What this table holds is the mean nearest-neighbour distance, surface energy and work function of 12 films with (001) faces. None of it is measured: every value comes from PBE calculations run in GPAW 26.7.0.

| crystal | crystal structure | film | mean nearest-neighbour distance (Å) | surface energy (J/m²) | work function (eV) |
|---|---|---|---|---|---|
| Co2SiGe(001) | P2_1 | 4.6 Å | 2.294 | 1.768 | 4.589 |
| TiN(001) | rock salt | 4.2 Å | 2.068 | 1.319 | 2.640 |
| WSi2(001) | I4/mmm | 7.9 Å | 2.568 | 2.422 | 4.535 |
| Te(001) | Pm-3m | 12.8 Å | 3.107 | 0.135 | 4.718 |
| ZrC(001) | rock salt | 18.8 Å | 2.312 | 1.601 | 4.001 |
| Ta(001) | bcc | 5.0 Å | 2.756 | 2.491 | 3.713 |
| Al(001) | fcc | 6.0 Å | 2.858 | 0.938 | 4.433 |
| SrSi2(001) | P4_332 | 8.2 Å | 2.614 | 0.826 | 3.579 |
| Mo(001) | bcc | 9.5 Å | 2.644 | 3.202 | 3.854 |
| PtGe(001) | Pnma | 12.3 Å | 2.511 | 1.097 | 4.570 |
| Ag2Pd(001) | Immm | 17.3 Å | 2.839 | 0.987 | 4.398 |
| BaSn(001) | Cmcm | 11.8 Å | 3.309 | 0.491 | 2.951 |

As far as this table goes, the work function and the surface energy have no clear connection.